Maximum zone-centre phonon frequency without LO shift, minimum optical phonon frequency, formation energy and volume per atom of crystals of space group R3m

Below are 10 crystals of space group R3m. For each, maximum zone-centre phonon frequency without LO shift, minimum optical phonon frequency, formation energy and volume per atom were computed with AM05 in SIESTA.

```json
[
  {"crystal": "AlCuTe2", "max. phonon at Γ, no LO shift (cm⁻¹)": 367.8, "min. optical phonon at Γ (cm⁻¹)": 42.02, "formation energy (eV/atom)": -0.1337, "volume per atom (Å³)": 27.75},
  {"crystal": "SrZrAg2Sn2", "max. phonon at Γ, no LO shift (cm⁻¹)": 188.6, "min. optical phonon at Γ (cm⁻¹)": 59.63, "formation energy (eV/atom)": -0.2966, "volume per atom (Å³)": 25.28},
  {"crystal": "ZnSnN2", "max. phonon at Γ, no LO shift (cm⁻¹)": 620.8, "min. optical phonon at Γ (cm⁻¹)": 85.22, "formation energy (eV/atom)": 0.0115, "volume per atom (Å³)": 13.76},
  {"crystal": "NaBiSeS", "max. phonon at Γ, no LO shift (cm⁻¹)": 223.2, "min. optical phonon at Γ (cm⁻¹)": 88.59, "formation energy (eV/atom)": -0.7775, "volume per atom (Å³)": 25.66},
  {"crystal": "Ga2CS", "max. phonon at Γ, no LO shift (cm⁻¹)": 626.2, "min. optical phonon at Γ (cm⁻¹)": 98.37, "formation energy (eV/atom)": -0.0486, "volume per atom (Å³)": 16.15},
  {"crystal": "ZnGeN2", "max. phonon at Γ, no LO shift (cm⁻¹)": 761.4, "min. optical phonon at Γ (cm⁻¹)": 115.64, "formation energy (eV/atom)": -0.1623, "volume per atom (Å³)": 11.66},
  {"crystal": "MgGeN2", "max. phonon at Γ, no LO shift (cm⁻¹)": 807.1, "min. optical phonon at Γ (cm⁻¹)": 147.13, "formation energy (eV/atom)": -0.4636, "volume per atom (Å³)": 12.27},
  {"crystal": "ZnSiN2", "max. phonon at Γ, no LO shift (cm⁻¹)": 1005.2, "min. optical phonon at Γ (cm⁻¹)": 158.51, "formation energy (eV/atom)": -0.6613, "volume per atom (Å³)": 10.48},
  {"crystal": "AlInO3", "max. phonon at Γ, no LO shift (cm⁻¹)": 648.5, "min. optical phonon at Γ (cm⁻¹)": 177.90, "formation energy (eV/atom)": -2.2369, "volume per atom (Å³)": 11.10},
  {"crystal": "MgSiN2", "max. phonon at Γ, no LO shift (cm⁻¹)": 1045.2, "min. optical phonon at Γ (cm⁻¹)": 193.84, "formation energy (eV/atom)": -0.9526, "volume per atom (Å³)": 10.99}
]
```

Sort the rows by minimum optical phonon frequency, and the formation energy mostly falls. Ga2CS breaks the tendency. With 98.37 cm⁻¹, its minimum optical phonon frequency is higher than the 59.63 cm⁻¹ of SrZrAg2Sn2. Its formation energy of −0.0486 eV/atom is higher than the −0.2966 eV/atom of SrZrAg2Sn2.